## Point defects in crystals that contain germanium with their calculated maximum shift of a host atom and outward shift of the neighbours

Below are 10 point defects in crystals that contain germanium with their maximum shift of a host atom and outward shift of the neighbours. The values come from PBE calculations run in GPAW.

```
crystal    crystal structure                                                              defect  max. shift of a host atom (Å)  mean outward shift of neighbours (Å)
Si5Ge3                    Cm                          Si vacancy (site 4 of 5), cell of 31 atoms                           0.35                                  -0.3
Si3Ge2Sn                Imm2                                 Si-on-Sn antisite, cell of 30 atoms                           0.18                                  -0.2
Ge5Te4S                   Cm                          Te vacancy (site 3 of 4), cell of 29 atoms                           0.65                                  -0.1
Zr2SiGeO8               Cmm2                           O vacancy (site 4 of 4), cell of 23 atoms                           0.73                                  -0.1
WSiGe                   I4mm  W vacancy, −1% biaxial strain in the (001) plane, cell of 26 atoms                           0.10                                   0.0
GeSb2Te4                   –            Te-on-Sb antisite (site 2 of 2), sheet, cell of 28 atoms                           0.69                                   0.1
Ge                  P4_32_12                          Ge vacancy (site 2 of 2), cell of 23 atoms                           0.83                                   0.2
GeO2                I4_1/amd                                        Ge vacancy, cell of 29 atoms                           0.39                                   0.2
GeC7                   P-43m           Ge-on-C antisite (next to 3 C and 1 Ge), cell of 64 atoms                           0.27                                   0.3
Ge4SnC3                 P3m1                          Ge vacancy (site 4 of 4), cell of 31 atoms                           0.49                                   0.4
```

Among these crystals, the Ge vacancy in Ge4SnC3 has the largest outward shift of the neighbours (0.4 Å) and the Si vacancy in Si5Ge3 the smallest outward shift of the neighbours (-0.3 Å). Sorted by maximum shift of a host atom, the crystals show no orderly pattern in their outward shifts of the neighbours. Splitting the table helps here. The 4 crystals that contain silicon have a mean outward shift of the neighbours of -0.1 Å, the others one of 0.2 Å.